# Minimum direct gap and surface energy of films that contain carbon

Listed are 14 films that contain carbon with their minimum direct gap and surface energy, all computed at the PBEsol level in Quantum ESPRESSO 7.5.

| crystal | crystal structure | film | minimum direct gap (eV) | surface energy (J/m²) |
|---|---|---|---|---|
| Si3GeC2(100) | Imm2 | 7.8 Å | 0.26 | 1.656 |
| TaSiC2(10-10) | P6_3mc | 5.5 Å | 0.28 | 1.906 |
| Sc2CO(11-20) | P-6m2 | 5.7 Å | 0.31 | 1.320 |
| Si2GeC(100) | Pmn2_1 | 8.2 Å | 0.46 | 0.811 |
| TiC(110) | zinc blende | 6.7 Å | 0.54 | 2.066 |
| SiSnC2(11-20) | R3m | 10.0 Å | 0.68 | 2.005 |
| HfSiC2(11-20) | R3m | 11.5 Å | 0.68 | 1.410 |
| ZrSiC2(11-20) | P6_3mc | 6.6 Å | 0.92 | 1.322 |
| Ag2CO3(001) | P2_1/m | 4.9 Å | 1.94 | 0.404 |
| Li4PC2N3(110) | Amm2 | 4.0 Å | 3.37 | 0.149 |
| LiC(010) | Immm | 4.8 Å | 3.43 | 0.854 |
| Li2CN2(100) | I4/mmm | 7.3 Å | 3.64 | 0.387 |
| KCaCO3F(11-20) | P-6m2 | 7.6 Å | 3.98 | 0.472 |
| CO2(001) | P4_12_12 | 4.2 Å | 5.51 | -0.441 |

The surface energy is highest for TiC(110) and lowest for CO2(001), at 2.066 J/m² and -0.441 J/m². A larger minimum direct gap tends to go with a lower surface energy.

SiSnC2(11-20) and Sc2CO(11-20) run against the tendency. SiSnC2(11-20) has the larger minimum direct gap, 0.68 eV against 0.31 eV, yet the higher surface energy, 2.005 J/m² against 1.320 J/m². The surface energy averages 1.518 J/m² among the 6 crystals that contain silicon and 0.651 J/m² among the others.